**Change in volume per atom and distance to the site's neighbours for iron-doped crystals that contain ruthenium**

This table collects calculated change in volume per atom and distance to the site's neighbours for 8 iron-doped crystals that contain ruthenium, obtained with HSE06 as implemented in the unnamed code.

```
crystal      crystal structure                      defect  change in volume (%)  mean distance to neighbours (Å)
Al6Ni3PtRu2             P4/mmm  Fe-doped, cell of 48 atoms                −0.571                           2.6819
Ru                         hcp  Fe-doped, cell of 36 atoms                 0.018                           2.6659
MnRu2Sb                Heusler  Fe-doped, cell of 32 atoms                −0.310                           2.6477
NbAlRu2                Heusler  Fe-doped, cell of 32 atoms                −0.648                           2.6215
TiRu                 CsCl type  Fe-doped, cell of 32 atoms                −0.587                           2.6183
Al2Ru                     Fddd  Fe-doped, cell of 48 atoms                −0.492                           2.6037
Ru2B3                 P6_3/mmc  Fe-doped, cell of 40 atoms                −1.036                           2.1012
BaRuO3                P6_3/mmc  Fe-doped, cell of 30 atoms                 1.800                           2.0221
```

For change in volume per atom, the extremes are Fe-doped BaRuO3 with 1.800 % and Fe-doped Ru2B3 with −1.036 %. In this set of crystals, the distance to the site's neighbours does not follow the change in volume per atom in any clear way.